So far, 10 crystals that contain scandium have been calculated with r2SCAN in VASP, and their effective electron masses are listed in the table. Unlike the other columns, the mean atomic mass comes from the formula and not from the calculations.

| crystal | structure | electron mass (mₑ) | mean atomic mass (u) |
|---|---|---|---|
| Sc6Al3GaN10 | Amm2 | 0.3 | 28 |
| Sc3Zn2AlO8 | R-3m | 0.4 | 30 |
| ScGa2BN4 | P3m1 | 0.8 | 31 |
| ScZn2PN4 | I-4 | 0.5 | 33 |
| Sc3ZnGaCdO8 | R3m | 0.3 | 36 |
| Y2Sc2AlInN6 | P2/m | 0.4 | 41 |
| ScAlIn2N4 | I-4 | 0.3 | 45 |
| Y3ScZrHfO10 | Cm | 0.6 | 46 |
| BaSc2HfO6 | P4/mmm | 0.7 | 50 |
| YScIn2N4 | P2/m | 0.3 | 52 |

As far as this table goes, knowing the effective electron mass says little about the mean atomic mass. For the rest of the table the mean effective electron mass is 0.5 mₑ, whereas the 4 crystals that contain aluminium average 0.3 mₑ.